# Computed maximum shift of a host atom and outward shift of the neighbours of point defects in crystals that contain molybdenum

Below you will find maximum shift of a host atom and outward shift of the neighbours of 10 point defects in crystals that contain molybdenum. The numbers come from PET-OMAD-S calculations run in UPET 0.3.1.

```
crystal     crystal structure                                             defect  max. shift of a host atom (Å)  mean outward shift of neighbours (Å)
Al12Mo                   Im-3                       Al vacancy, cell of 25 atoms                           0.29                                 -0.04
W3Mo5N8                    Cm          N vacancy (site 5 of 6), cell of 31 atoms                           0.13                                 -0.03
VMoN2                   P-6m2                        V vacancy, cell of 31 atoms                           0.13                                  0.04
Ta3WMo3                   R3m         Ta vacancy (site 1 of 3), cell of 27 atoms                           0.11                                 -0.02
W2MoSi6                  C222                       Mo vacancy, cell of 35 atoms                           0.10                                 -0.07
MoN                    P6_3mc          N vacancy (site 2 of 2), cell of 47 atoms                           0.06                                  0.00
Ta3WMo2                  Amm2  Ta-on-Mo antisite (8-fold site), cell of 24 atoms                           0.05                                  0.03
Nb3Mo13                 Pm-3m                       Nb vacancy, cell of 31 atoms                           0.04                                 -0.04
ReMo                     R-3m                Re-on-Mo antisite, cell of 32 atoms                           0.02                                 -0.02
ZrHfMo2Si2             Pmc2_1                Hf-on-Zr antisite, cell of 24 atoms                           0.01                                 -0.01
```

The maximum shift of a host atom is largest for the Al vacancy in Al12Mo, at 0.29 Å, and smallest for the Hf-on-Zr antisite in ZrHfMo2Si2, at 0.01 Å. There is no obvious pattern connecting outward shift of the neighbours with maximum shift of a host atom in the table.